### Calculated volume per atom and density of crystals of three elements

We calculated the volume per atom and density of 8 crystals of three elements with LDA, using VASP, and the results are given below. The mean atomic mass came from the formula, not from the calculations.

| crystal | structure | mean atomic mass (u) | volume per atom (Å³) | density (g/cm³) |
|---|---|---|---|---|
| CsPbCl3 | cubic perovskite | 89.29 | 33.3 | 4.458 |
| LiLaTe3 | cubic perovskite | 105.73 | 25.9 | 6.768 |
| SrAuSi3 | I4mm | 73.77 | 18.6 | 6.586 |
| Na3BrO | Pm-3m | 32.97 | 17.6 | 3.109 |
| TiNCl | Pmmn | 32.44 | 15.7 | 3.425 |
| LiFeP | P4/nmm | 31.25 | 12.5 | 4.152 |
| TaAgO3 | R-3c | 67.36 | 11.6 | 9.610 |
| TiNbB2 | Amm2 | 40.60 | 10.6 | 6.366 |

On the whole, the mean atomic mass rose with the density, though not in every case. This did not hold for LiFeP and Na3BrO. LiFeP had a higher density (4.152 g/cm³, against 3.109 g/cm³ for Na3BrO), and yet its mean atomic mass was lower: 31.25 u against 32.97 u. With a volume per atom of 17.6 Å³ against 12.5 Å³, Na3BrO ended up less dense than LiFeP despite its heavier atoms. At the top of the range in density stood TaAgO3 with 9.610 g/cm³, and at the bottom Na3BrO with 3.109 g/cm³.